Calculated values of density, lattice parameter b and lattice parameter a for 7 crystals of space group Immm that contain gold are collected in the table. The calculations used EAM in LAMMPS 22 Jul 2025. The mean atomic mass is not a result of the calculations but follows directly from the formula.

| crystal | density (g/cm³) | b (Å) | mean atomic mass (u) | a (Å) |
|---|---|---|---|---|
| Au2Pd3 | 15.174 | 3.96 | 142.6 | 2.81 |
| Ag2Au3 | 15.874 | 4.08 | 161.3 | 2.87 |
| AgAu4 | 17.630 | 4.09 | 179.2 | 2.87 |
| Ni2Au | 13.399 | 3.57 | 104.8 | 2.71 |
| Au4Pt | 19.671 | 3.94 | 196.6 | 2.88 |
| AgAu2 | 16.553 | 4.08 | 167.3 | 2.85 |
| AuPd2 | 14.673 | 3.95 | 136.6 | 2.80 |

Looking at the lattice parameter a alone, the range runs from 2.71 Å for Ni2Au to 2.88 Å for Au4Pt. Crystals with a higher density mostly have a larger lattice parameter a as well, though not without exceptions. Compare AgAu2 with Ag2Au3: AgAu2 has the higher density, 16.553 g/cm³ against 15.874 g/cm³, and still its lattice parameter a (2.85 Å) is smaller than that of Ag2Au3 (2.87 Å). For the 3 crystals that contain silver, the mean lattice parameter a comes to 2.86 Å. The other crystals give a mean of 2.80 Å.